The volume per atom, minimum optical phonon frequency and maximum zone-centre phonon frequency without LO shift were calculated for 18 crystals of space group Pmmm. The method is MACE-MPA-0. The program is MACE 0.3.16. The mean atomic mass is not a calculated result. It follows from the formula.

| crystal | volume per atom (Å³) | min. optical phonon at Γ (cm⁻¹) | mean atomic mass (u) | max. phonon at Γ, no LO shift (cm⁻¹) |
|---|---|---|---|---|
| FeCo2Pt | 12.599 | 103.09 | 92 | 204.4 |
| Zn2Pb2Te3Se | 29.037 | −90.05 | 126 | 145.2 |
| LiTa2Au | 16.436 | 35.41 | 141 | 413.4 |
| SrTiSnPbO6 | 13.122 | −227.13 | 56 | 737.5 |
| Hf4AlGa3 | 18.399 | 23.06 | 119 | 280.8 |
| ZrHfSiSnSe8 | 25.787 | −124.38 | 87 | 269.6 |
| V4CN3 | 8.689 | 31.55 | 32 | 593.1 |
| MgZnCd2O4 | 12.030 | −95.15 | 47 | 506.6 |
| NbIr2WO8 | 11.728 | −140.53 | 66 | 634.0 |
| Nb3Al5 | 16.404 | 131.84 | 52 | 362.3 |
| W3SeO12 | 13.853 | −314.55 | 51 | 974.8 |
| Mn2FeNi12Pt | 11.564 | 111.37 | 67 | 251.2 |
| CoAgW2 | 14.690 | 48.56 | 134 | 191.7 |
| Sc3AlN4 | 10.816 | −63.18 | 27 | 648.7 |
| Ti4CN3 | 9.639 | 137.65 | 31 | 667.8 |
| SrCaHfMnO6 | 12.617 | −161.65 | 46 | 782.7 |
| MgCuSO | 14.658 | −312.55 | 34 | 573.0 |
| Na3Cu3P2 | 22.982 | −108.40 | 40 | 516.8 |

The maximum zone-centre phonon frequency without LO shift ranges from 145.2 cm⁻¹ for Zn2Pb2Te3Se to 974.8 cm⁻¹ for W3SeO12. The maximum zone-centre phonon frequency without LO shift and the mean atomic mass tend to move in opposite directions. A higher maximum zone-centre phonon frequency without LO shift mostly goes with a lower mean atomic mass. Compare SrTiSnPbO6 and MgCuSO. SrTiSnPbO6 has a higher maximum zone-centre phonon frequency without LO shift, 737.5 cm⁻¹ against 573.0 cm⁻¹. Yet its mean atomic mass is higher, 56 u against 34 u. W3SeO12 and V4CN3 are another exception. W3SeO12 has the higher maximum zone-centre phonon frequency without LO shift (974.8 cm⁻¹ against 593.1 cm⁻¹), but its mean atomic mass is higher: 51 u against 32 u. Mean maximum zone-centre phonon frequency without LO shift of the 6 crystals that contain oxygen: 701.4 cm⁻¹. Mean maximum zone-centre phonon frequency without LO shift of the others: 378.8 cm⁻¹.

If a phonon frequency in the table is negative, read it as imaginary. This means the structure is not stable in this form.